### Calculated lattice thermal conductivity at 300 K and volume per atom of crystals of three elements

We report calculated lattice thermal conductivity at 300 K and volume per atom for 14 crystals of three elements. Calculations used PBEsol in Quantum ESPRESSO.

| crystal | structure | lattice thermal conductivity at 300 K (W/(m K)) | volume per atom (Å³) |
|---|---|---|---|
| ScAl2N3 | Immm | 17 | 9.348 |
| BaBe2N2 | I4/mcm | 12 | 13.225 |
| MgBeSe2 | P-4m2 | 22 | 21.178 |
| Zn2SiO4 | spinel | 9 | 9.669 |
| NbInO4 | I-4m2 | 4 | 13.842 |
| Al2InN3 | P-3m1 | 14 | 9.697 |
| ScIn2N3 | Immm | 11 | 12.085 |
| NaNbSe2 | P6_3/mmc | 9 | 19.957 |
| YInN2 | P-4m2 | 39 | 16.596 |
| CaClF | P4/nmm | 3 | 16.644 |
| MgCd2O3 | P3m1 | 12 | 14.736 |
| Li2HfN2 | P-3m1 | 14 | 9.823 |
| ScPdSb | half-Heusler | 14 | 20.730 |
| NbGaO4 | I-4m2 | 7 | 12.163 |

- Among the listed crystals, lattice thermal conductivity at 300 K is highest for YInN2 (39 W/(m K)) and lowest for CaClF (3 W/(m K)).
- The data give no consistent trend linking volume per atom to lattice thermal conductivity at 300 K.
- The lattice thermal conductivity at 300 K averages 7 W/(m K) over the 3 entries that contain niobium and 15 W/(m K) over all other entries.